Calculated Debye temperature, density and minimum optical phonon frequency of crystals that contain tungsten

For 15 crystals that contain tungsten, I calculated the Debye temperature, density and minimum optical phonon frequency with SevenNet-0 in SevenNet. The results are in the table below. The column for mean atomic mass requires no calculation, since it follows from the formula.

\begin{tabular}{lrrrrr}
\hline
crystal & structure & elastic Debye temperature (K) & density (g/cm³) & min. optical phonon at Γ (cm⁻¹) & mean atomic mass (u) \\
\hline
Hf2TiWC4 & C2/m & 464 & 11.6 & 89.7 & 80 \\
HfWSi2 & Pmc2\_1 & 284 & 11.1 & 75.5 & 105 \\
NbCo4W & F-43m & 338 & 11.4 & 68.2 & 85 \\
NbWSi4 & Cmmm & 396 & 7.5 & 91.2 & 65 \\
TiTaW2 & Cmm2 & 188 & 14.8 & 46.0 & 149 \\
TaWCN & P-6m2 & 388 & 14.7 & 45.6 & 98 \\
TiTa4WC6 & C2/m & 423 & 13.0 & 63.7 & 86 \\
Rh2W & Cmcm & 272 & 14.8 & 55.7 & 130 \\
TiTaW2 & P4mm & 161 & 15.0 & 78.9 & 149 \\
Nb3W3C2N4 & Cm & 322 & 11.6 & 49.2 & 76 \\
W5Mo3 & P2 & 168 & 15.5 & 57.9 & 151 \\
WMo2N3 & P-3m1 & 522 & 11.3 & 51.1 & 70 \\
NbWC & P4/nmm & 363 & 12.2 & 104.4 & 96 \\
MgWO4 & Cmcm & 337 & 5.4 & 80.0 & 45 \\
WSiC2 & P6\_3mc & 376 & 8.5 & 46.2 & 59 \\
\hline
\end{tabular}

Crystals with a higher Debye temperature tend, on the whole, to have a lower mean atomic mass. This does not hold for TiTa4WC6 and MgWO4. The Debye temperature of TiTa4WC6 is higher, at 423 K against 337 K, but its mean atomic mass is higher, at 86 u against 45 u. A further exception concerns TaWCN and Nb3W3C2N4: TaWCN has the higher Debye temperature of the two (388 K against 322 K), yet its mean atomic mass is higher than that of Nb3W3C2N4 (98 u against 76 u).